I calculated lattice parameters a for 8 crystals of space group P-4m2 that contain silver with PBEsol, using SIESTA 5.4.2. The results are collected in the table below. The column with the mean atomic mass comes from the formulas, not from the calculations.

```
crystal      a (Å)  mean atomic mass (u)
CuAgI2        4.32                106.30
CuAgCl2       3.69                 60.58
Ga3AgAs2Te2   4.17                 90.26
CuAgBr2       3.99                 82.81
AgInTe2       4.55                119.47
In3AgAs2Te2   4.42                107.17
Cu7Ag2Pd3     3.71                 81.65
Cd3Cu7Ag2     3.82                 83.15
```

Of all the crystals, AgInTe2 has the largest lattice parameter a, at 4.55 Å, and CuAgCl2 has the smallest, at 3.69 Å. Crystals with a higher mean atomic mass mostly have a larger lattice parameter a as well. This does not hold for Cd3Cu7Ag2 and CuAgBr2. Although Cd3Cu7Ag2 has the higher mean atomic mass (83.15 u against 82.81 u), its lattice parameter a of 3.82 Å is smaller than that of CuAgBr2, 3.99 Å. The series CuAgCl2 3.69 Å, CuAgBr2 3.99 Å, CuAgI2 4.32 Å shows the lattice parameter a rising at each step down the group. Among the entries, 3 crystals contain tellurium. Their mean lattice parameter a comes to 4.38 Å, while the remaining crystals give 3.91 Å.